## Table of band gap, ionisation energy and electron affinity for films that contain potassium

For each of 9 films that contain potassium, the band gap, ionisation energy and electron affinity were calculated with HSE06@PBE in GPAW and entered in the table below. Geometries were taken from a prior relaxation with PBE.

| crystal | crystal structure | film | band gap (eV) | ionisation energy (eV) | electron affinity (eV) |
|---|---|---|---|---|---|
| RbKGeF6(11-20) | P3m1 | 8.8 Å | 7.5 | 9.836 | 2.305 |
| CsKY2F8(11-20) | – | 8 Å, Cs at the surface | 8.3 | 9.117 | 0.790 |
| KBrO3(11-20) | R3m | 9.1 Å | 5.8 | 7.620 | 1.844 |
| K2PtBr6(111) | Fm-3m | 6.1 Å | 2.6 | 7.140 | 4.530 |
| KNaCl2(11-20) | R-3m | 8.5 Å | 5.6 | 7.113 | 1.465 |
| CsKF2(110) | P4/mmm | 11.7 Å | 6.3 | 6.937 | 0.660 |
| KCl(110) | CsCl type | 10.8 Å | 5.5 | 6.576 | 1.126 |
| K4Na2Te3(110) | – | 8 Å, K at the surface | 2.5 | 4.057 | 1.602 |
| K3P(0001) | P6_3/mmc | 15.2 Å | 0.8 | 2.548 | 1.745 |

On the whole, the ionisation energy is higher where the band gap is larger. The tendency fails for CsKF2(110) relative to K2PtBr6(111): the band gap is larger for CsKF2(110) (6.3 eV, as against 2.6 eV), whereas the ionisation energy is lower (6.937 eV, as against 7.140 eV). Of the crystals in the table, CsKY2F8(11-20) has the largest band gap, at 8.3 eV, and K3P(0001) the smallest, at 0.8 eV.